Films that contain phosphorus: electron affinity and band gap

The table below lists the electron affinity and band gap of 16 films that contain phosphorus, all calculated with r2SCAN in VASP 6.6.1. All crystal structures were first relaxed with PBE, and the calculations were then done on those structures.

```
crystal             crystal structure                   film  electron affinity (eV)  band gap (eV)
RuP4(001)                         P-1                 11.7 Å                   4.700          0.433
AlGa2InP4(010)                     Cm                  9.9 Å                   3.882          1.806
Al3AsP2(010)                     Imm2                 11.8 Å                   4.350          1.393
Al5As4P(11-20)                    R3m                  8.0 Å                   4.205          1.522
In5As3P2(11-20)                   R3m                  8.6 Å                   4.027          1.250
Ga3In2P5(010)                      Cm                  6.0 Å                   4.733          0.803
AlIn4As3P2(11-20)                 R3m                  6.4 Å                   4.514          0.854
Al2Ga3P5(11-20)                   R3m                  7.8 Å                   4.176          1.630
B2PN(11-20)                      P3m1                  8.7 Å                   3.738          1.115
Al2GaB3P3N3(10-10)               P31m                  4.8 Å                   3.819          1.773
Ga2AsP(11-20)                     R3m                  8.0 Å                   4.114          1.153
Al6SbAs4P(010)                     Cm                 18.4 Å                   4.324          1.125
AlPO4(001)                       P2_1                  9.0 Å                   3.889          4.314
Ga5As3P2(11-20)                   R3m                  8.0 Å                   3.956          1.409
InP(110)                  zinc blende                 10.5 Å                   4.036          1.387
B2SbP(110)                          –  8 Å, P at the surface                   4.699          0.307
```

The electron affinity ranges from 3.738 eV for B2PN(11-20) up to 4.733 eV for Ga3In2P5(010). Comparing the columns, crystals with a larger band gap mostly have a smaller electron affinity. An exception appears with Al2Ga3P5(11-20) and B2PN(11-20). Although Al2Ga3P5(11-20) has the larger band gap (1.630 eV against 1.115 eV), its electron affinity of 4.176 eV is larger than the 3.738 eV of B2PN(11-20). Al5As4P(11-20) and In5As3P2(11-20) also go against the tendency. The band gap of Al5As4P(11-20) is larger (1.522 eV versus 1.250 eV), and still the electron affinity of Al5As4P(11-20), at 4.205 eV, is larger than that of In5As3P2(11-20), at 4.027 eV.